## A comparison of band gap and density across crystals of space group P4/mmm that contain oxygen

For 13 crystals of space group P4/mmm that contain oxygen, the band gap and density were calculated with PBEsol, using VASP 6.6.1, and the results are collected in the following table.

```
crystal      band gap (eV)  density (g/cm³)
Mg2TiMnO6            0.000              3.9
NaScZr2O6            1.716              4.4
LiV2InO6             0.000              5.1
SrLi2TaNbO7          1.579              5.7
La2MgSiO6            3.114              6.5
Ba4Zr3SnO12          2.822              6.5
Ba2VInO6             0.000              6.6
In3IO4               0.000              6.7
NaSn2BiO6            1.748              7.1
Zr3HfO8              3.339              7.5
BaCaPb2O6            0.000              7.5
TaAlSn2O6            1.061              7.5
ScRu2BiO6            0.000              7.8
```

Although the density of La2MgSiO6 (6.5 g/cm³) is close to that of Ba2VInO6 (6.6 g/cm³), their band gap differs markedly: 3.114 eV against 0.000 eV. Comparing the density with the band gap across the table reveals no consistent pattern. The 3 crystals that contain zirconium have a mean band gap of 2.626 eV, compared with 0.750 eV for the remainder.

Band gaps calculated with PBEsol are usually smaller than measured ones. These calculations leave open whether each crystal can be prepared. Some of the structures considered are known only on paper.